### Crystals of space group Immm that contain antimony compared by lattice parameter b and mean nearest-neighbour distance

For 8 crystals of space group Immm that contain antimony, the table gives the lattice parameter b and mean nearest-neighbour distance as calculated with PBE in CP2K. Unlike the other columns, the mean atomic mass comes directly from the formula rather than from the calculations.

| crystal | b (Å) | mean atomic mass (u) | mean nearest-neighbour distance (Å) |
|---|---|---|---|
| YSbSe3 | 5.8638 | 89.52 | 2.8324 |
| Li9BiSb2 | 6.6481 | 42.91 | 2.8619 |
| AlSb | 4.8586 | 74.37 | 2.8550 |
| ScSbSe3 | 5.7586 | 80.73 | 2.7519 |
| GaSbSe3 | 5.7400 | 85.68 | 2.7460 |
| InSbSe3 | 5.8642 | 94.70 | 2.8482 |
| BiSbSe3 | 6.0611 | 113.53 | 2.9194 |
| Li9Bi2Sb | 6.7110 | 50.18 | 2.8781 |

The largest lattice parameter b belongs to Li9Bi2Sb, with 6.7110 Å. At the other end, the lattice parameter b of AlSb is smallest, with 4.8586 Å. A larger mean nearest-neighbour distance largely goes together with a larger lattice parameter b, though not for every pair of crystals. AlSb departs from this trend: its mean nearest-neighbour distance is larger than that of YSbSe3 (2.8550 Å against 2.8324 Å), yet its lattice parameter b is smaller (4.8586 Å against 5.8638 Å).